The minimum direct gaps of crystals of space group P-3m1

We calculate the minimum direct gaps of 6 crystals of space group P-3m1 with PBE+SOC in FLEUR MaX-R8.1, and the following table reports the results. We take the crystal structures from relaxations carried out beforehand with PBEsol. The mean atomic mass does not come from the calculations. It follows directly from the formula.

| crystal | mean atomic mass (u) | minimum direct gap (eV) |
|---|---|---|
| LuF3 | 57.99 | 6.60 |
| Y2O3 | 45.16 | 4.68 |
| LuYAl2O6 | 41.38 | 3.88 |
| LaYAl2O6 | 37.78 | 3.81 |
| Mg3P2 | 26.97 | 1.84 |
| Mg3As2 | 44.55 | 0.95 |

As a rule, though not without exception, the crystals with the larger minimum direct gap also show the higher mean atomic mass. Compare LaYAl2O6 with Mg3As2. The minimum direct gap of LaYAl2O6 is larger (3.81 eV against 0.95 eV), while its mean atomic mass is lower (37.78 u against 44.55 u). Among these crystals, LuF3 has the largest minimum direct gap, 6.60 eV, and Mg3As2 the smallest, 0.95 eV.